A comparison of distance to the site's neighbours and substitution energy among tungsten-doped crystals that contain nitrogen

The table below lists the distance to the site's neighbours and substitution energy of 7 tungsten-doped crystals that contain nitrogen, all calculated with PBE in Quantum ESPRESSO 7.5.

| crystal | crystal structure | defect | mean distance to neighbours (Å) | substitution energy (eV) |
|---|---|---|---|---|
| HfTi2CN2 | P3m1 | W-doped, cell of 24 atoms | 2.2086 | 2.4 |
| TaNbCN | Pmm2 | W-doped, cell of 32 atoms | 2.2155 | 0.7 |
| ZrN | I4/mmm | W-doped, −0.75% biaxial strain in the (001) plane, cell of 32 atoms | 2.2740 | 3.8 |
| TiMoN2 | P-6 | W-doped, cell of 36 atoms | 2.1206 | 0.1 |
| Zr2HfCN2 | I4mm | W-doped, cell of 30 atoms | 2.2953 | 3.4 |
| TaN | P6_3/mmc | W-doped, cell of 32 atoms | 2.1914 | 1.3 |
| VMoN2 | P-3m1 | W-doped, cell of 32 atoms | 2.1027 | 0.2 |

Among all entries, the largest distance to the site's neighbours is found for W-doped Zr2HfCN2 and the smallest distance to the site's neighbours for W-doped VMoN2, with values of 2.2953 Å and 2.1027 Å respectively. On the whole, the distance to the site's neighbours follows the substitution energy, with crystals of higher substitution energy mostly showing a larger distance to the site's neighbours.

Comparing W-doped HfTi2CN2 with W-doped TaNbCN shows a departure from the tendency: W-doped HfTi2CN2 has the higher substitution energy (2.4 eV versus 0.7 eV) but the smaller distance to the site's neighbours (2.2086 Å versus 2.2155 Å). Averaged over the 3 crystals that contain carbon, the distance to the site's neighbours is 2.2398 Å, compared with 2.1722 Å for the others.

Only neutral defects are treated, and their energies are taken relative to the pure elements with which atoms are exchanged.